Calculated elastic constant C12 and static permittivity of crystals of space group P4/mmm

Below are elastic constant C12 and static permittivity of 6 crystals of space group P4/mmm, all computed with PBEsol in the unnamed plane-wave code.

| crystal | C12 (GPa) | static relative permittivity |
|---|---|---|
| YInF6 | 16 | 6.63 |
| Ba2ZrSnO6 | 83 | 34.84 |
| SrCaO2 | 65 | 30.27 |
| Li6BrClO2 | 34 | 13.56 |
| GaAlN2 | 28 | 30.45 |
| Cs2PtI4 | 2 | 5.66 |

By and large, the crystals with the higher static permittivity are also those with the higher elastic constant C12. Compare GaAlN2 with SrCaO2. With 30.45, GaAlN2 has the higher static permittivity (against 30.27), yet its elastic constant C12 of 28 GPa is lower than the 65 GPa of SrCaO2.